**Electron affinity, minimum direct gap and ionisation energy of films that contain zinc, calculated values**

For 7 films that contain zinc, the electron affinity, minimum direct gap and ionisation energy listed here were obtained from calculations with PBE, carried out in CP2K 2026.2. Structural relaxation preceded these calculations and was carried out with PBEsol.

| crystal | crystal structure | film | electron affinity (eV) | minimum direct gap (eV) | ionisation energy (eV) |
|---|---|---|---|---|---|
| ZnP2(001) | P4_32_12 | 4.6 Å | 3.4 | 1.893 | 4.990 |
| Zn2TeS(11-20) | R3m | 6.1 Å | 3.7 | 1.956 | 5.479 |
| Zn2SiO4(010) | Pbam | 14.1 Å | 3.7 | 1.996 | 5.705 |
| MgZnSe2(11-20) | – | 10 Å, Se at the surface | 3.6 | 2.323 | 5.921 |
| Zn2GeO4(110) | I-42d | 7.6 Å | 5.2 | 2.378 | 7.444 |
| ZnS(110) | zinc blende | 13.3 Å | 3.6 | 2.401 | 6.029 |
| ZnCl2(100) | Pna2_1 | 12.8 Å | 3.9 | 3.212 | 7.094 |

The minimum direct gap generally increases with the ionisation energy. Where the ionisation energy is higher, the minimum direct gap is for the most part larger too. Compare Zn2GeO4(110) and ZnS(110): the ionisation energy is higher for Zn2GeO4(110) (7.444 eV against 6.029 eV), whereas the minimum direct gap of Zn2GeO4(110) is smaller (2.378 eV against 2.401 eV). This does not follow the tendency. The largest minimum direct gap in the table belongs to ZnCl2(100) (3.212 eV). The smallest is that of ZnP2(001) (1.893 eV).